Single layers: density of states near the Fermi level and work function

All values in the table are calculated. They cover the density of states near the Fermi level and work function of 12 single layers and come from r2SCAN runs in VASP. Relaxation of the structures had been done with PBEsol ahead of these runs.

| crystal | DOS within 0.2 eV of the Fermi level (states/eV per atom) | work function (eV) |
|---|---|---|
| InSbSe3 | 0.216 | 5.53 |
| YCI | 0.294 | 4.42 |
| VSnSe4 | 0.359 | 5.75 |
| SnP5 | 0.368 | 4.96 |
| ReMoSe4 | 0.407 | 4.42 |
| MnFeP2Se6 | 0.477 | 5.06 |
| TiClO | 0.484 | 5.14 |
| VCl3 | 0.576 | 6.19 |
| SnCl5 | 0.729 | 7.16 |
| YH | 0.985 | 3.84 |
| YF | 1.577 | 2.81 |
| YCl | 1.620 | 4.74 |

Of these crystals, YCl has the highest density of states near the Fermi level, at 1.620 states/eV per atom, whilst InSbSe3 has the lowest density of states near the Fermi level, at 0.216 states/eV per atom. We see no obvious link between density of states near the Fermi level and work function in this set. The 4 crystals that contain yttrium have a mean density of states near the Fermi level of 1.119 states/eV per atom, against 0.452 states/eV per atom for the rest.